PBEsol calculations with the unnamed code were performed for 6 crystals that contain iridium, and the resulting electron mean free path at 300 K, elastic constant C12, longitudinal speed of sound and Fermi velocity are given in the table.

```
crystal   structure  electron mean free path at 300 K (nm)  C12 (GPa)  longitudinal speed of sound (km/s)  mean Fermi velocity (×10⁵ m/s)
NbPtIrRu       P4mm                                   6.74     128.65                                 5.2                            4.03
AlIr2W       P4/mmm                                  30.35     126.50                                 5.5                            7.94
AlCuIr         P3m1                                   6.46     132.55                                 5.1                            5.56
TiIr2W       P4/mmm                                   4.91     143.44                                 5.2                            4.21
TaAlCoIr       P4mm                                   8.33     147.21                                 5.3                            4.60
TiAlIr         I4mm                                   3.90     100.51                                 5.3                            2.37
```

In most cases, the Fermi velocity is higher where the electron mean free path at 300 K is longer. An exception is provided by NbPtIrRu and AlCuIr: NbPtIrRu has the longer electron mean free path at 300 K (6.74 nm against 6.46 nm), yet its Fermi velocity is lower (4.03 ×10⁵ m/s against 5.56 ×10⁵ m/s). With 30.35 nm, the electron mean free path at 300 K of AlIr2W is the longest in the set. The shortest electron mean free path at 300 K, 3.90 nm, is calculated for TiAlIr.